## Calculated band gaps of crystals of two elements

The table lists the band gaps of 10 crystals of two elements, as calculated at the LDA level with GPAW with local orbitals. All structures had been relaxed previously, using r2SCAN+D3(BJ). The column for the mean atomic mass is given by the formula and does not depend on the calculations.

| crystal | structure | band gap (eV) | mean atomic mass (u) |
|---|---|---|---|
| SiS | Cmc2_1 | 0.00 | 30 |
| TiS3 | P2_1/m | 0.17 | 36 |
| VS2 | CdI2 type | 0.00 | 38 |
| ZrS2 | CdI2 type | 0.67 | 52 |
| MoS2 | P6_3/mmc | 0.83 | 53 |
| TiSe2 | P6_3mc | 0.00 | 69 |
| GaSe | rock salt | 0.00 | 74 |
| GaSe | P6_3mc | 0.72 | 74 |
| TaS2 | P6_3/mmc | 0.00 | 82 |
| As2Te3 | Pnma | 0.21 | 107 |

No clear relation between the band gap and the mean atomic mass is apparent in this table.